**Calculated effective electron mass and mean nearest-neighbour distance: crystals that contain oxygen**

The table below lists the effective electron mass and mean nearest-neighbour distance of 11 crystals that contain oxygen, calculated with PBEsol in GPAW. The mean atomic mass follows from the formula of each crystal, so it is not a calculated result.

```
crystal     structure  electron mass (mₑ)  mean nearest-neighbour distance (Å)  mean atomic mass (u)
SrZrAl2O6       I-42m                1.33                                 1.98                 32.88
La5YO9             R3                1.21                                 2.35                 61.83
KHf2BiO6         Amm2                1.06                                 2.14                 70.11
Sr2ZrTiO6        P4mm                0.63                                 2.10                 41.03
BaSrScTaO6      F-43m                0.54                                 2.18                 54.69
MgZnAl4O8       F-43m                0.36                                 1.93                 23.26
RbLaSn2O6       I-42m                0.32                                 2.18                 55.78
TiGe2SnO6       Fm-3m                0.29                                 2.10                 40.78
CdGeH2O4           Pm                0.25                                 1.40                 31.38
SiSn3O8          P2/m                0.22                                 1.94                 42.68
MgZnCd2O4        P3m1                0.10                                 2.04                 47.31
```

The mean nearest-neighbour distance ranges from 1.40 Å for CdGeH2O4 to 2.35 Å for La5YO9. As a tendency, a crystal with a higher mean atomic mass also has a larger mean nearest-neighbour distance. Not every pair fits. Take SiSn3O8 (mean atomic mass 42.68 u, mean nearest-neighbour distance 1.94 Å) and TiGe2SnO6 (mean atomic mass 40.78 u, mean nearest-neighbour distance 2.10 Å): SiSn3O8 has the higher mean atomic mass, yet its mean nearest-neighbour distance is smaller.